### Calculated values for crystals of space group Fm-3m, volumes per atom

The following table gives calculated volumes per atom for 18 crystals of space group Fm-3m. The calculations used MACE-MPA-0 and were carried out in MACE 0.3.16. The mean atomic mass follows from the formula, so it does not depend on the method used.

| crystal | mean atomic mass (u) | volume per atom (Å³) |
|---|---|---|
| GdB12 | 22.1 | 8.18 |
| Na6MnCl8 | 31.8 | 24.40 |
| LuYAl2O6 | 41.4 | 10.00 |
| Ca2GaOsO6 | 43.6 | 11.95 |
| Sr2TaAlO6 | 47.9 | 12.15 |
| Sr2AlBiO6 | 50.7 | 13.16 |
| NbSnPb2O6 | 72.2 | 14.03 |
| TaFePb2O6 | 74.7 | 13.31 |
| Ba2HfPbO6 | 75.6 | 15.58 |
| Sr2CrFeSe6 | 75.7 | 24.07 |
| HfSnPb2O6 | 80.8 | 14.16 |
| Cs3BiCl6 | 82.0 | 42.85 |
| Rb2SnBr6 | 85.5 | 37.44 |
| Pd3Sn | 109.5 | 16.55 |
| ScTaPb2Se6 | 111.4 | 26.83 |
| Ba2TaBiSe6 | 113.8 | 31.59 |
| AuMo3 | 121.2 | 16.44 |
| TaW3 | 183.1 | 16.52 |

Sorting by volume per atom and by mean atomic mass gives broadly similar orders, since crystals with a larger volume per atom tend to have a higher mean atomic mass. Na6MnCl8 and TaFePb2O6 go against this tendency. The volume per atom of Na6MnCl8 (24.40 Å³) is larger than that of TaFePb2O6 (13.31 Å³), yet its mean atomic mass (31.8 u) is lower than the mean atomic mass of TaFePb2O6 (74.7 u). Of the crystals listed, Cs3BiCl6 has the largest volume per atom (42.85 Å³) and GdB12 has the smallest volume per atom (8.18 Å³). Although the volume per atom of Pd3Sn (16.55 Å³) almost matches that of TaW3 (16.52 Å³), the mean atomic mass does not: 109.5 u against 183.1 u. Averaged over the 3 crystals that contain bismuth, the volume per atom is 29.20 Å³, compared with 17.44 Å³ for the remaining crystals.